**Calculated band gaps of crystals of space group P4/nmm**

Using VASP and G0W0@PBE, we obtained the band gaps of 11 crystals of space group P4/nmm, listed in the table that follows. The geometries used throughout were relaxed beforehand with PBEsol, a different method from the one used for the properties. The mean atomic mass is not produced by the calculations but is fixed by the formula.

| crystal | mean atomic mass (u) | band gap (eV) |
|---|---|---|
| KMgBi | 91 | 0.85 |
| ZrSO | 46 | 1.53 |
| KMgAs | 46 | 1.85 |
| CaZnAsF | 50 | 1.87 |
| RbLiO | 36 | 2.16 |
| CsLiSe | 73 | 3.87 |
| NaLaSO | 52 | 4.55 |
| LaClO | 63 | 6.54 |
| SrBrF | 62 | 7.69 |
| BaClF | 64 | 7.92 |
| SrClF | 47 | 8.67 |

The band gap is largest for SrClF (8.67 eV) and smallest for KMgBi (0.85 eV). The band gap and the mean atomic mass do not appear to be related in any systematic way here. The mean band gap is 7.71 eV among the 3 entries that contain chlorine and 3.05 eV among those that do not.